Using PBEsol in GPAW, the surface energy, work function and density of states near the Fermi level were calculated for 12 films with (001) faces that contain selenium, and these values make up the table below.

\begin{tabular}{lrrrrr}
\hline
crystal & crystal structure & film & surface energy (J/m²) & work function (eV) & DOS within 0.2 eV of the Fermi level (states/eV per atom) \\
\hline
TaSeN(001) & P2\_1/c & 8.4 Å & 1.36 & 5.635 & 0.11 \\
HfSnSe4(001) & I4\_1/a & 13.7 Å & 0.49 & 5.730 & 0.23 \\
PdSeS(001) & P2\_1/c & 11.6 Å & 0.61 & 4.764 & 0.28 \\
MnSe(001) & rock salt & 7.9 Å & 0.44 & 4.351 & 0.41 \\
NbVSe4(001) & P2\_1/c & 11.5 Å & 0.68 & 5.024 & 0.58 \\
Nb5Se2S2(001) & C2/m & 13.8 Å & 0.90 & 3.590 & 0.61 \\
NiSeS(001) & P2\_1/c & 8.6 Å & 0.37 & 4.853 & 0.63 \\
Ta4GaSe8(001) & F-43m & 5.2 Å & 0.47 & 4.680 & 0.66 \\
CuSe2(001) & Pa-3 & 9.1 Å & 0.30 & 5.082 & 0.66 \\
Pd4Se(001) & P-42\_1c & 5.6 Å & 1.24 & 4.955 & 0.82 \\
KVSe2(001) & C2/c & 10.4 Å & 0.76 & 3.880 & 0.86 \\
TiSe(001) & Pnma & 12.3 Å & 1.28 & 4.038 & 1.11 \\
\hline
\end{tabular}

There is no clear link between the work function and the surface energy in the data collected here. Of all the crystals in the table, TaSeN(001) has the highest surface energy at 1.36 J/m², while CuSe2(001) has the lowest surface energy at 0.30 J/m².